### Elastic constant C12, minimum direct gap, shear modulus and mean nearest-neighbour distance for a set of crystals of three elements

The values of elastic constant C12, minimum direct gap, shear modulus and mean nearest-neighbour distance in this table are calculated, not measured. They come from r2SCAN runs in the unnamed code for 8 crystals of three elements.

```
crystal           C12 (GPa)  minimum direct gap (eV)  shear modulus (GPa)  mean nearest-neighbour distance (Å)
BaBe3O4 (P-62c)       100.7                    4.866                   82                                 1.73
Li8TiO6 (P6_3cm)       50.9                    4.706                   53                                 1.90
NaNbO3 (R-3)          104.3                    4.581                   44                                 1.98
Al6SbAs5 (P3m1)        42.8                    1.311                   42                                 2.47
ZnHg4S5 (I-4m2)        38.2                    0.162                   17                                 2.50
CdHg2S3 (P3m1)         49.2                    0.240                   15                                 2.56
Ag3Br2Cl (P-3m1)       40.1                    1.588                   10                                 2.84
Cs2SnCl6 (Fm-3m)        8.5                    3.192                    6                                 2.73
```

The shear modulus ranges from 6 GPa for Cs2SnCl6 to 82 GPa for BaBe3O4. Crystals with a higher shear modulus mostly have a smaller mean nearest-neighbour distance. The tendency has exceptions. Compare Ag3Br2Cl with Cs2SnCl6. The shear modulus of Ag3Br2Cl is higher, at 10 GPa versus 6 GPa. Its mean nearest-neighbour distance, at 2.84 Å versus 2.73 Å, is larger all the same. The 3 crystals that contain oxygen have a mean shear modulus of 60 GPa. The others have a mean of 18 GPa.